Below are the mean nearest-neighbour distance, surface energy, band gap and electron affinity of 10 films that contain magnesium. All values were calculated with PBEsol, using VASP.

| crystal | crystal structure | film | mean nearest-neighbour distance (Å) | surface energy (J/m²) | band gap (eV) | electron affinity (eV) |
|---|---|---|---|---|---|---|
| Mg2ZnO3(001) | Immm | 17.9 Å | 2.0701 | 2.2 | 1.495 | 2.872 |
| MgZnTe2(11-20) | P3m1 | 11.0 Å | 2.6441 | 0.3 | 2.075 | 3.456 |
| MgTe(110) | rock salt | 4.2 Å | 2.7236 | 0.4 | 1.437 | 3.470 |
| MgCdTe2(110) | I-42d | 11.4 Å | 2.7603 | 0.3 | 1.874 | 3.688 |
| MgCdSe2(110) | I-42d | 12.7 Å | 2.5560 | 0.4 | 1.868 | 4.171 |
| MgSiP2(110) | I-42d | 8.1 Å | 2.2805 | 0.9 | 1.062 | 4.338 |
| MgSnAs2(110) | I-42d | 8.6 Å | 2.5784 | 0.6 | 0.814 | 4.362 |
| Mg2AsCl(11-20) | R3m | 8.7 Å | 2.4736 | 0.3 | 0.867 | 4.418 |
| MgZn2O3(010) | Imm2 | 9.7 Å | 1.9228 | 1.1 | 1.735 | 4.462 |
| KMgNiIO6(11-20) | P312 | 10.4 Å | 1.9524 | 0.6 | 0.450 | 5.131 |

The mean nearest-neighbour distance tends to fall as the surface energy rises. An exception: MgTe(110), with a higher surface energy than Mg2AsCl(11-20) (0.4 J/m² against 0.3 J/m²), has a mean nearest-neighbour distance of 2.7236 Å, which is larger than the 2.4736 Å of Mg2AsCl(11-20). The mean nearest-neighbour distance ranges from 1.9228 Å for MgZn2O3(010) to 2.7603 Å for MgCdTe2(110).